**Data for sheets that contain selenium: ionisation energy, electron affinity and minimum direct gap**

Values of ionisation energy, electron affinity and minimum direct gap are given for 13 sheets that contain selenium. They were obtained from r2SCAN calculations run in GPAW 26.7.0. Crystal structures were relaxed beforehand with PBE+D3(BJ).

```
crystal                              form  ionisation energy (eV)  electron affinity (eV)  minimum direct gap (eV)
Sb2Te2Se                         3 layers                   4.664                    4.30                      0.4
MoSe2                            4 layers                   5.135                    4.17                      1.6
Hf3Te2SeS3                   single layer                   5.147                    4.75                      1.2
WSe2                         single layer                   5.275                    3.48                      1.8
PtSe2                parallel, Se over Pt                   5.410                    4.62                      1.3
GaSe              turned 180°, Se over Ga                   5.756                    3.73                      2.1
HfSe2       parallel, Se over a deeper Se                   5.781                    5.03                      1.7
Ga2SeS                           2 layers                   5.865                    3.68                      2.3
InSe           parallel, Se over a hollow                   5.912                    4.49                      1.5
Al2SeS                           2 layers                   6.040                    4.07                      2.9
HfSnSe4                          2 layers                   6.065                    5.25                      1.2
Bi2Se3                       single layer                   6.185                    4.93                      1.5
SnSe2                parallel, Se over Sn                   6.265                    5.51                      1.1
```

The minimum direct gap ranges from 0.4 eV for Sb2Te2Se to 2.9 eV for Al2SeS. Crystals with a larger minimum direct gap tend to have a smaller electron affinity.

Counter to this, HfSe2 combines a larger minimum direct gap than Sb2Te2Se (1.7 eV against 0.4 eV) with a larger electron affinity (5.03 eV against 4.30 eV). The 3 crystals that contain sulfur have a mean minimum direct gap of 2.1 eV, the remaining ones 1.4 eV.